**Band gap and mean nearest-neighbour distance for a set of crystals of space group P3m1**

Listed below are 8 crystals of space group P3m1 with their band gap and mean nearest-neighbour distance. These are calculated values, obtained with WC in Quantum ESPRESSO. I should add that the mean atomic mass comes from the formula, not from the calculations.

```
crystal   mean atomic mass (u)  band gap (eV)  mean nearest-neighbour distance (Å)
CuAuBiSb                   148            0.0                                2.699
NiPtRu2                    114            0.0                                2.559
Zr2Ta2CN                    95            0.0                                2.209
AlGaSbN                     58            0.0                                2.111
SiGe                        50            0.3                                2.392
MgZnO2                      30            1.7                                1.973
ScBN2                       21            2.0                                1.688
AlBN2                       16            4.0                                1.642
```

The band gap and the mean atomic mass tend to move in opposite directions: crystals with a larger band gap mostly show a lower mean atomic mass.

It is worth keeping in mind that not all of these crystals are necessarily possible to make. Calculations like these cannot tell, and some exist only on paper.